For 8 crystals of space group P-4m2, the formation energy, net spin moment per atom and mean nearest-neighbour distance below were calculated with PBEsol in GPAW.

\begin{tabular}{lrrr}
\hline
crystal & formation energy (eV/atom) & net moment per atom (μB) & mean nearest-neighbour distance (Å) \\
\hline
Hf3VO8 & -3.1309 & 0.083 & 2.04 \\
ZnCuO2 & -0.8768 & 0.192 & 1.96 \\
TiCo8W3 & -0.0891 & 0.210 & 2.44 \\
TiCo8Mo3 & -0.0761 & 0.314 & 2.43 \\
Co3Ni3PtW & -0.0454 & 0.405 & 2.51 \\
Fe3Co2Ni3 & -0.0233 & 1.581 & 2.45 \\
NbCo3Cu3Os & 0.2343 & 0.380 & 2.55 \\
VGe2Sn & 0.5593 & 0.222 & 2.49 \\
\hline
\end{tabular}

At 0.5593 eV/atom, the formation energy of VGe2Sn is the highest. At -3.1309 eV/atom, that of Hf3VO8 is the lowest. As a tendency, the mean nearest-neighbour distance is larger where the formation energy is higher. ZnCuO2 and Hf3VO8 go against it. Although the formation energy of ZnCuO2 (-0.8768 eV/atom) is higher than that of Hf3VO8 (-3.1309 eV/atom), its mean nearest-neighbour distance (1.96 Å) is smaller than the 2.04 Å of Hf3VO8. The 5 crystals that contain cobalt have a mean formation energy of 0.0001 eV/atom, the others one of -1.1495 eV/atom.